We report here the mean nearest-neighbour distance and surface energy of 15 films with (001) faces that contain niobium, each calculated with SevenNet-0 in SevenNet 0.13.0.

| crystal | crystal structure | film | mean nearest-neighbour distance (Å) | surface energy (J/m²) |
|---|---|---|---|---|
| TaNb2C3(001) | Immm | 19.0 Å | 2.2065 | 2.7 |
| Nb(001) | bcc | 9.9 Å | 2.8201 | 2.7 |
| Ti2NbCN2(001) | Immm | 18.3 Å | 2.1147 | 2.4 |
| Hf2NbN3(001) | Immm | 9.5 Å | 2.1507 | 2.3 |
| Ta2NbSi6(001) | C222 | 13.2 Å | 2.5583 | 1.6 |
| NbC(001) | rock salt | 8.9 Å | 2.1127 | 1.4 |
| LiNbO3(001) | C2/c | 4.9 Å | 1.8910 | 1.3 |
| Ta2NbGe6(001) | C222 | 6.8 Å | 2.6680 | 1.2 |
| HfNb2O6(001) | P4_2/mnm | 17.9 Å | 2.0250 | 1.0 |
| Nb3N5(001) | Cmcm | 10.3 Å | 1.9644 | 1.0 |
| YNbO4(001) | P2/c | 10.6 Å | 1.9697 | 0.8 |
| Nb4CrN5(001) | I4/mmm | 11.0 Å | 2.1342 | 0.8 |
| NbGe2(001) | I4/mmm | 17.0 Å | 2.7994 | 0.7 |
| LaNbO4(001) | I4_1/a | 11.5 Å | 1.9791 | 0.6 |
| Nb4AlTe8(001) | F-43m | 16.9 Å | 2.7147 | 0.2 |

In the present data, surface energy and mean nearest-neighbour distance vary largely independently of each other. For the 3 entries that contain carbon, the mean surface energy is 2.2 J/m², against 1.2 J/m² for the others.